The table lists the distance to the site's neighbours, density of states near the Fermi level and change in volume per atom of 9 point defects in crystals that contain rhodium, which we calculate with PBE in the unnamed code.

```
crystal      crystal structure                                              defect  mean distance to neighbours (Å)  DOS within 0.4 eV of the Fermi level (states/eV per atom)  change in volume (%)
Al5Rh2                P6_3/mmc                          Ni-doped, cell of 28 atoms                            2.483                                                       0.21                -1.311
Al6CoRh3Ru2               Pmmm                                            8.33% Fe                            2.580                                                       0.36                -0.299
Co2NiRh                   Pmm2                                            12.5% Ru                            2.592                                                       1.22                 1.838
CoRh                      R-3m                          Ni-doped, cell of 32 atoms                            2.592                                                       1.38                -0.864
LiRh2Si2                P4/mbm                          Ge-doped, cell of 30 atoms                            2.645                                                       0.27                 0.790
Li2Ga4PtRh                R-3m      25% Pd, +2% biaxial strain in the (0001) plane                            2.710                                                       0.30                 0.245
RhRu5                     Pmm2                                               5% Pt                            2.713                                                       0.94                 0.541
CaRh2              cubic Laves                          Pd-doped, cell of 24 atoms                            2.717                                                       0.98                 0.384
RhRu3                    P-6m2  16.7% Au, −0.5% biaxial strain in the (0001) plane                            2.812                                                       1.09                 3.134
```

The distance to the site's neighbours ranges from 2.483 Å for Ni-doped Al5Rh2 to 2.812 Å for RhRu3 with 16.7% Au. Crystals with a larger distance to the site's neighbours mostly have a larger change in volume per atom as well.

Pd-doped CaRh2 and Co2NiRh with 12.5% Ru run against this tendency: Pd-doped CaRh2 has the larger distance to the site's neighbours of the two (2.717 Å against 2.592 Å), yet its change in volume per atom, 0.384 %, is smaller than that of Co2NiRh with 12.5% Ru, 1.838 %. The mean distance to the site's neighbours reaches 2.588 Å among the 3 crystals that contain cobalt and 2.680 Å among the rest.